**The mean nearest-neighbour distance, lattice parameter c and density of states at the Fermi level of crystals of the NiAs type**

For 7 crystals of the NiAs type, the mean nearest-neighbour distance, lattice parameter c and density of states at the Fermi level were calculated with PBEsol, using the unnamed code. The table collects the results.

```
crystal  mean nearest-neighbour distance (Å)   c (Å)  DOS at the Fermi level (states/eV per atom)
LuSe                                    2.81  7.1624                                         0.72
LuS                                     2.69  6.7893                                         0.63
NiTe                                    2.61  5.1735                                         0.56
GeSn                                    2.88  6.8634                                         0.52
MoP                                     2.44  6.3977                                         0.44
CdTe                                    3.01  7.0304                                         0.25
AlP                                     2.51  5.7574                                         0.17
```

The mean nearest-neighbour distance and the lattice parameter c tend to rise together: a larger mean nearest-neighbour distance usually comes with a larger lattice parameter c. Compare NiTe with MoP: a larger mean nearest-neighbour distance for NiTe (2.61 Å against 2.44 Å) comes with a smaller lattice parameter c (5.1735 Å against 6.3977 Å). CdTe has the largest mean nearest-neighbour distance in the table, 3.01 Å, and MoP has the smallest, at 2.44 Å.